### Table of band gap and electron affinity for films that contain oxygen

The table lists the band gap and electron affinity of 9 films that contain oxygen, as calculated with LDA in Quantum ESPRESSO 7.5. Relaxation of the crystal structures had been carried out with r2SCAN in advance.

```
crystal      crystal structure    film  band gap (eV)  electron affinity (eV)
CaSO4(001)                Cmcm   3.5 Å            4.8                   2.287
SiO2(100)               rutile  12.6 Å            4.7                   4.098
HfO2(100)               Pca2_1  10.4 Å            4.1                   3.290
Y2O3(0001)               P-3m1  11.6 Å            4.1                   2.617
SnSiO4(010)           P2_12_12   4.9 Å            2.9                   5.422
MgO(10-10)            wurtzite   8.6 Å            2.9                   2.896
V2O5(100)                 Pmmn   5.3 Å            2.5                   6.122
SiGeO4(001)            P-42_1m  11.2 Å            1.1                   5.623
SnO2(110)               rutile  13.5 Å            0.9                   6.953
```

- The largest electron affinity in the table is found for SnO2(110) (6.953 eV), the smallest for CaSO4(001) (2.287 eV).
- Crystals with a larger band gap tend to have a smaller electron affinity.
- This does not hold for SiO2(100) and MgO(10-10). The band gap of SiO2(100) is larger, 4.7 eV against 2.9 eV, while its electron affinity is larger, 4.098 eV against 2.896 eV.